# Calculated maximum atomic spin moment and maximum gap near the Fermi level of arsenic-doped crystals

Calculations with PBE in Quantum ESPRESSO provide the maximum atomic spin moment and maximum gap near the Fermi level of 15 arsenic-doped crystals, which are set out in the table below.

```
crystal,crystal structure,defect,max. spin moment of an atom (μB),max. gap near the Fermi level (eV)
La2O3,P-3m1,"As-doped, cell of 30 atoms",0.5,2.501
La2SeO2,P-3m1,"As-doped, cell of 30 atoms",0.5,1.605
CaS,zinc blende,"As-doped, cell of 32 atoms",0.5,2.383
Ba2SnS4,P2_1/c,"As-doped, cell of 28 atoms",0.3,0.927
LiScS2,P3m1,"As-doped, cell of 36 atoms",0.3,0.521
Li8S3O,Pm-3m,"As-doped, cell of 48 atoms",0.3,2.231
GeO2,rutile,"As-doped, cell of 24 atoms",0.3,0.629
Li2Se,antifluorite,"As-doped, cell of 48 atoms",0.3,2.449
MgO,rock salt,"As-doped, cell of 54 atoms",0.3,2.280
MgSe,rock salt,"As-doped, cell of 54 atoms",0.3,1.355
Li2TaNbO6,R3,"As-doped, cell of 40 atoms",0.3,1.335
CdS,wurtzite,"As-doped, cell of 36 atoms",0.2,0.670
SnBiSbS4,–,"As-doped, sheet, cell of 28 atoms",0.1,0.502
SiSeS,–,"As-doped, sheet, cell of 36 atoms",0.1,0.300
C,–,"As-doped, sheet, cell of 32 atoms",0.1,0.353
```

Of all the crystals listed, As-doped La2O3 shows the largest maximum gap near the Fermi level (2.501 eV), while the smallest maximum gap near the Fermi level belongs to As-doped SiSeS (0.300 eV). As a rough tendency, rather than a strict rule, the maximum atomic spin moment is larger for those crystals whose maximum gap near the Fermi level is larger. As-doped Li2Se runs against this tendency: its maximum gap near the Fermi level of 2.449 eV is larger than that of As-doped La2SeO2 (1.605 eV), yet its maximum atomic spin moment, 0.3 μB, is smaller than the 0.5 μB found for As-doped La2SeO2.